# Minimum direct gaps calculated for crystals that contain selenium

Calculations with PBE+D3 in Quantum ESPRESSO give the minimum direct gaps of the 9 crystals that contain selenium listed in the table below. A word on the structures: they were relaxed with PBEsol before the calculations reported here. The mean atomic mass in the table is not a result of the calculations. It follows directly from the formula.

| crystal | structure | mean atomic mass (u) | minimum direct gap (eV) |
|---|---|---|---|
| BaSeO3 | P2_1/m | 52.9 | 3.804 |
| MgCd2SeS2 | P3m1 | 65.4 | 1.125 |
| ZnCu2SiSe4 | I-4 | 67.1 | 0.695 |
| BaSeS | Cc | 82.8 | 1.073 |
| CsCuSe2 | Cmcm | 88.6 | 0.874 |
| SnSe2 | I-42d | 92.2 | 1.065 |
| Cd2TeSe | Pmc2_1 | 107.8 | 0.597 |
| Cd2TeSe | P3m1 | 107.8 | 0.257 |
| Cd2TeSe | R3m | 107.8 | 0.252 |

Of all the crystals in the table, BaSeO3 has the largest minimum direct gap, 3.804 eV, and Cd2TeSe (R3m) the smallest, 0.252 eV. As a broad tendency, the crystals with the higher mean atomic mass are those with the smaller minimum direct gap, but the tendency admits exceptions. SnSe2 is an exception: its mean atomic mass is higher than that of ZnCu2SiSe4 (92.2 u against 67.1 u), yet its minimum direct gap is larger, 1.065 eV against 0.695 eV. Among the 3 crystals that contain tellurium, the mean minimum direct gap is 0.369 eV. The remaining crystals have a mean of 1.439 eV.